For 9 zirconium-doped crystals, the density of states near the Fermi level and substitution energy were computed at the r2SCAN level with the unnamed plane-wave code. The results are collected in the table.

```
crystal   crystal structure                                                                defect  DOS within 0.4 eV of the Fermi level (states/eV per atom)  substitution energy (eV)
Au5Sn                   R32                                            Zr-doped, cell of 24 atoms                                                        0.3                      -1.8
HfTa2C3                Immm                                            Zr-doped, cell of 30 atoms                                                        0.3                      -0.7
Ti2NbSi2             P4/mbm                                            Zr-doped, cell of 30 atoms                                                        0.5                       0.0
Hf2CN                 P-3m1                                            Zr-doped, cell of 36 atoms                                                        0.3                       0.0
HfMoCN                 P3m1                                            Zr-doped, cell of 36 atoms                                                        0.4                       0.0
TaNbAl6                Cmmm  Zr-doped, −0.75% biaxial strain in the (010) plane, cell of 32 atoms                                                        0.2                       0.1
W3Si5Ge                Fmm2                                            Zr-doped, cell of 27 atoms                                                        0.2                       0.1
HfTa4C5                R-3m                                            Zr-doped, cell of 40 atoms                                                        0.3                       0.2
Ti3Mn8Al               P3m1                                            Zr-doped, cell of 36 atoms                                                        1.1                       0.4
```

Among the crystals listed, Zr-doped Ti3Mn8Al has the highest substitution energy, at 0.4 eV, and Zr-doped Au5Sn the lowest, at -1.8 eV. Within this set of crystals, the density of states near the Fermi level shows no evident dependence on the substitution energy. For the defect energies, neutral defects and exchange of atoms with the pure elements are assumed.